The following values of distance to the site's neighbours and change in volume per atom were obtained from r2SCAN calculations in the unnamed plane-wave code for 7 point defects in crystals that contain germanium.

| crystal | crystal structure | defect | mean distance to neighbours (Å) | change in volume (%) |
|---|---|---|---|---|
| Ga13Ge2 | R-3m | Cl-doped, cell of 30 atoms | 2.39 | 0.635 |
| Si9Ge | Cm | Ga-doped, cell of 30 atoms | 2.39 | 0.438 |
| Ti4Co7Ge6 | Im-3m | 14.3% Ru | 2.45 | 2.371 |
| Ca3GeS | Pnma | 12.5% N | 2.47 | −2.368 |
| Ge3Sn | P6_3mc | P-doped, cell of 32 atoms | 2.55 | −0.114 |
| SiGe3 | P-4m2 | In-doped, cell of 64 atoms | 2.57 | 0.951 |
| Ge11Sn5 | Pmm2 | Sb-doped, cell of 32 atoms | 2.70 | 0.974 |

In this set of crystals, the change in volume per atom does not follow the distance to the site's neighbours in any recognizable way.